## Crystals of space group R3 that contain selenium: volume per atom and lattice parameter c

Here are 8 crystals of space group R3 that contain selenium. For each one the table gives the volume per atom and lattice parameter c. These are calculated values, from LDA runs in SIESTA.

```
crystal     volume per atom (Å³)  c (Å)
ScAlGa2Se6                  21.4  17.53
ZrHfTiSe6                   22.4  17.70
Sc2GaInSe6                  23.2  17.96
Li7TaSe6                    18.9  18.20
Zn6TeSe5                    23.1  19.80
Mg6TeSe5                    27.0  20.55
Cd6TeSe5                    28.3  21.13
Hg6TeSe5                    29.1  21.18
```

On the whole, a crystal with a larger volume per atom also has a larger lattice parameter c. This is a tendency, not a law. Compare ZrHfTiSe6 and Li7TaSe6. ZrHfTiSe6 has the larger volume per atom, 22.4 Å³ against 18.9 Å³. But its lattice parameter c, 17.70 Å, is smaller than the 18.20 Å of Li7TaSe6. The series Zn6TeSe5 23.1 Å³, Cd6TeSe5 28.3 Å³, Hg6TeSe5 29.1 Å³ changes one element at a time, down a single group. The volume per atom grows steadily along it. LDA tends to underestimate volumes slightly. This makes the densities slightly too high.